I ran PBE calculations in GPAW 26.7.0 for 6 crystals of space group P2_1 that contain nitrogen, and the table gives the band gaps that came out of them. Before these calculations, I relaxed the crystal structures with PBEsol. I did not calculate the mean atomic mass. It comes directly from the chemical formula.

| crystal | mean atomic mass (u) | band gap (eV) |
|---|---|---|
| Cd2SiGeN4 | 47.70 | 1.4 |
| AlGaInN3 | 42.26 | 1.8 |
| Zn2SiGeN4 | 35.94 | 2.7 |
| Mg2SiGeN4 | 25.67 | 3.5 |
| MgZnSi2N4 | 25.24 | 3.7 |
| AlNO4 | 17.50 | 5.6 |

Of all the crystals here, AlNO4 has the largest band gap (5.6 eV), while Cd2SiGeN4 has the smallest (1.4 eV). Sorted by band gap, the crystals stand in exactly the reverse order of that by mean atomic mass, without exception.